Density, band gap, volume per atom and effective electron mass in crystals of 5 elements, computed values

The table lists density, band gap, volume per atom and effective electron mass for 12 crystals of 5 elements, all calculated at the r2SCAN+D3(BJ) level with the unnamed plane-wave code.

| crystal | density (g/cm³) | band gap (eV) | volume per atom (Å³) | electron mass (mₑ) |
|---|---|---|---|---|
| AlGa2Tl3TeSe5 (Cm) | 6.29 | 0.67 | 28.6 | 0.1 |
| GaAg2BSe2S2 (C2) | 5.40 | 1.75 | 19.9 | 0.2 |
| Hg3AsSe3SI (P6_3mc) | 6.99 | 1.62 | 28.3 | 0.2 |
| Cu2Bi2SeSO2 (P4mm) | 8.72 | 0.76 | 16.4 | 0.3 |
| CaMgAlAgS4 (I-4) | 2.90 | 2.74 | 23.4 | 0.3 |
| PtH12C12N2Cl4 (P-1) | 2.44 | 1.10 | 11.4 | 0.9 |
| TeH2C10O2F4 (P-1) | 2.55 | 2.85 | 12.3 | 1.1 |
| HgH4C3Br2N (P-1) | 4.10 | 2.79 | 15.2 | 1.4 |
| SnH20Se2C8Cl4 (P2_1/c) | 2.18 | 3.06 | 11.7 | 1.7 |
| HgH4C3NCl2 (P-1) | 3.58 | 2.95 | 13.7 | 1.9 |
| ZnH10C10N2Cl4 (P2_1/c) | 1.84 | 2.45 | 12.2 | 4.3 |
| ZnH10C10Br4N2 (P2_1/c) | 2.47 | 2.00 | 13.5 | 4.3 |

The volume per atom mostly follows the density: the higher the one, the larger the other, with some exceptions. Compare Cu2Bi2SeSO2 with AlGa2Tl3TeSe5. The density of Cu2Bi2SeSO2 is 8.72 g/cm³, that of AlGa2Tl3TeSe5 6.29 g/cm³, and yet the volume per atom of Cu2Bi2SeSO2 (16.4 Å³) is smaller than that of AlGa2Tl3TeSe5 (28.6 Å³).

Density is the mean atomic mass divided by the volume per atom. With mass in u and volume in Å³, multiplying by 1.6605 gives g/cm³. Splitting the table, the 7 crystals that contain carbon give a mean volume per atom of 12.9 Å³, and the remaining ones 23.3 Å³.